The table lists the distance to the site's neighbours and change in volume per atom of 13 bismuth-doped crystals that contain oxygen, calculated with r2SCAN in VASP 6.6.1.

\begin{tabular}{lrrrr}
\hline
crystal & crystal structure & defect & mean distance to neighbours (Å) & change in volume (\%) \\
\hline
Ca3SiO & Imma & Bi-doped, cell of 40 atoms & 3.4240 & 0.82 \\
Mg2ZnO3 & P-3m1 & Bi-doped, cell of 24 atoms & 2.3478 & 9.00 \\
Ag5Pb2O6 & P-31m & Bi-doped, cell of 26 atoms & 2.3321 & 0.98 \\
NbO & Pm-3m & Bi-doped, cell of 24 atoms & 2.3098 & 3.77 \\
HfVO4 & Pmn2\_1 & Bi-doped, cell of 24 atoms & 2.2919 & 7.42 \\
Ti3NbO8 & Pmm2 & Bi-doped, cell of 24 atoms & 2.2534 & 0.92 \\
SrSnB2O6 & R-3 & Bi-doped, cell of 40 atoms & 2.2240 & 2.62 \\
ZnCdO2 & P3m1 & Bi-doped, cell of 36 atoms & 2.2228 & 1.43 \\
Hf2SiSnO8 & Pmmm & Bi-doped, cell of 36 atoms & 2.2192 & 2.02 \\
HfSn3O8 & Cmmm & Bi-doped, cell of 24 atoms & 2.2100 & 3.29 \\
MnAl2O4 & spinel & Bi-doped, cell of 56 atoms & 2.2054 & 2.53 \\
ZrGe3O8 & Immm & Bi-doped, cell of 24 atoms & 2.1562 & 6.73 \\
K2BaMgP2O8 & P-3m1 & Bi-doped, cell of 42 atoms & 1.9689 & 5.02 \\
\hline
\end{tabular}

The change in volume per atom shows no obvious dependence on the distance to the site's neighbours across the table. The distance to the site's neighbours of Bi-doped NbO, 2.3098 Å, is close to that of Bi-doped HfVO4, 2.2919 Å. Their change in volume per atom, however, is quite different, at 3.77 % and 7.42 %.